## Crystals that contain tellurium, with volume per atom, Poisson's ratio and elastic constant C44

The table lists volume per atom, Poisson's ratio and elastic constant C44 for 14 crystals that contain tellurium. All values were calculated with PET-OMat-S in UPET.

```
crystal     structure  volume per atom (Å³)  Poisson's ratio  C44 (GPa)
Zn2Hg2TeS3       P3m1                25.546            0.355         15
Hg5TeSeS3         R3m                29.604            0.353         12
Cd6TeSeS4        P3m1                28.337            0.352         14
Mg4CdTeS4         R3m                25.496            0.348         14
MgTe         wurtzite                34.522            0.341         10
TbLuTe2          R-3m                28.525            0.340         50
MgCd2Te3        I-4m2                35.717            0.338         18
ZnCd2Te2Se      I-4m2                31.857            0.325         22
CdNiTe2          R-3m                23.352            0.324         21
Zn5Cd2Te6S        R3m                30.025            0.310         16
Hf6FeTeS          P-6                19.256            0.304         71
Zn2TeS          P-4m2                24.683            0.288         33
ZnInAsTe          R3m                29.685            0.276         20
W2TeO9         P4/mmm                14.236            0.220         73
```

The Poisson's ratio ranges from 0.220 for W2TeO9 to 0.355 for Zn2Hg2TeS3. A tendency is seen: as the Poisson's ratio rises, the elastic constant C44 mostly falls.

Compare Zn2Hg2TeS3 (Poisson's ratio 0.355, elastic constant C44 15 GPa) with MgTe (Poisson's ratio 0.341, elastic constant C44 10 GPa). Zn2Hg2TeS3 has the higher Poisson's ratio, yet the higher elastic constant C44. The tendency is also broken by TbLuTe2 and Zn5Cd2Te6S. The Poisson's ratio of TbLuTe2 is higher than that of Zn5Cd2Te6S (0.340 compared with 0.310), yet TbLuTe2 shows a higher elastic constant C44 (50 GPa compared with 16 GPa). Similar Poisson's ratio does not imply similar elastic constant C44, as shown by MgTe (0.341, 10 GPa) and TbLuTe2 (0.340, 50 GPa).